**Calculated mean nearest-neighbour distance, density and shear modulus of crystals of four elements**

The values in this table come from MACE-MPA-0 calculations in MACE 0.3.16 and cover the mean nearest-neighbour distance, density and shear modulus of 11 crystals of four elements.

| crystal | mean nearest-neighbour distance (Å) | density (g/cm³) | shear modulus (GPa) |
|---|---|---|---|
| Mn2FeNi12Pt (Pmmm) | 2.5078 | 9.6 | 92.48 |
| Rb6AlGaO6 (Cm) | 2.2494 | 4.0 | 11.74 |
| Y2MnCoO6 (P-6m2) | 2.0025 | 5.0 | 50.71 |
| HfTaMoC3 (P-3m1) | 2.2288 | 12.0 | 192.43 |
| AgPt2IrMo4 (Pmm2) | 2.7321 | 14.5 | 106.47 |
| ZrNbWN3 (I4mm) | 2.1532 | 9.9 | 106.55 |
| La5YTa2O14 (C2/m) | 2.1651 | 6.9 | 66.00 |
| Pd3RuSi2Ge2 (Pm) | 2.4614 | 8.5 | 58.08 |
| Hf2Ta3Nb2C7 (I4mm) | 2.2348 | 12.0 | 213.52 |
| Re2WMoO12 (P4mm) | 1.8593 | 6.2 | 89.45 |
| Ba3SrCu4O8 (Cm) | 2.0803 | 5.6 | 36.17 |

Crystals with a higher shear modulus mostly have a higher density as well. The tendency does not hold between Re2WMoO12 and Pd3RuSi2Ge2: the shear modulus is 89.45 GPa for Re2WMoO12 and 58.08 GPa for Pd3RuSi2Ge2, but the density is 6.2 g/cm³ for Re2WMoO12 and 8.5 g/cm³ for Pd3RuSi2Ge2, so Re2WMoO12 has the lower density. The 3 crystals that contain tantalum have a mean shear modulus of 157.32 GPa, the others a mean of 68.96 GPa. AgPt2IrMo4 and ZrNbWN3 have nearly the same shear modulus (106.47 GPa and 106.55 GPa) but clearly different values of the density (14.5 g/cm³ and 9.9 g/cm³). Of all entries, Hf2Ta3Nb2C7 reaches the highest shear modulus (213.52 GPa), while Rb6AlGaO6 shows the lowest (11.74 GPa).